The band gap and electron affinity of films that contain oxygen

Below, the band gap and electron affinity of 10 films that contain oxygen are shown. These values were obtained from PBE+D3(BJ) calculations in Quantum ESPRESSO 7.5. For the structures, an earlier relaxation with PBEsol was used.

| crystal | crystal structure | film | band gap (eV) | electron affinity (eV) |
|---|---|---|---|---|
| MgSiO3(100) | C2/m | 18.5 Å | 4.582 | 3.1 |
| Ba2CaB2O6(100) | C2/m | 12.6 Å | 2.956 | 1.0 |
| GeO2(0001) | P3_221 | 7.6 Å | 2.725 | 5.5 |
| MgZnO2(010) | Pmmn | 8.5 Å | 2.311 | 2.9 |
| CaLi2GeO4(100) | I-42m | 12.8 Å | 3.613 | 3.4 |
| BaSrO4(100) | Pmn2_1 | 10.1 Å | 2.388 | 1.0 |
| SiGeO4(001) | P2_1/c | 9.4 Å | 2.664 | 4.5 |
| ZnO(10-10) | wurtzite | 8.4 Å | 1.068 | 4.7 |
| RbSO2F(001) | P2_1/m | 13.6 Å | 4.090 | 2.2 |
| Al2O3(010) | Pbcn | 9.6 Å | 2.563 | 3.8 |

For these crystals, the electron affinity cannot be told from the band gap. No clear relation is found. At the top of the range in band gap stands MgSiO3(100), with 4.582 eV. At the bottom stands ZnO(10-10), with 1.068 eV.